# The Fermi velocity and mean nearest-neighbour distance of crystals of space group I4mm from calculation

I ran PBE calculations in VASP for 15 crystals of space group I4mm, and the table gives their Fermi velocity and mean nearest-neighbour distance.

```
crystal  mean Fermi velocity (×10⁵ m/s)  mean nearest-neighbour distance (Å)
SnAs                              12.69                                2.737
SnSb                              11.83                                2.924
TaSiGe                             7.57                                2.733
WSiGe                              4.77                                2.649
AlCoAg                             4.40                                2.518
PtWGe                              4.13                                2.624
TiAlAg                             3.75                                2.769
FeCoPt                             3.33                                2.510
CoNiRu                             3.17                                2.516
NiWGe                              2.99                                2.602
TiAlCu                             2.97                                2.624
AlRhRu                             2.50                                2.569
MnFeNi                             2.25                                2.443
TiAlRu                             1.94                                2.625
AlCoNi                             1.82                                2.463
```

In this set, SnSb has the largest mean nearest-neighbour distance and MnFeNi the smallest mean nearest-neighbour distance, with values of 2.924 Å and 2.443 Å. Where the Fermi velocity is higher, the mean nearest-neighbour distance is mostly larger too. Against this trend, FeCoPt has a mean nearest-neighbour distance of 2.510 Å, which is smaller than the 2.625 Å of TiAlRu, although its Fermi velocity of 3.33 ×10⁵ m/s is higher than the 1.94 ×10⁵ m/s of TiAlRu. AlCoAg and TiAlCu likewise do not follow the tendency. With 4.40 ×10⁵ m/s against 2.97 ×10⁵ m/s, AlCoAg has the higher Fermi velocity, while its mean nearest-neighbour distance, 2.518 Å, is smaller than the 2.624 Å of TiAlCu.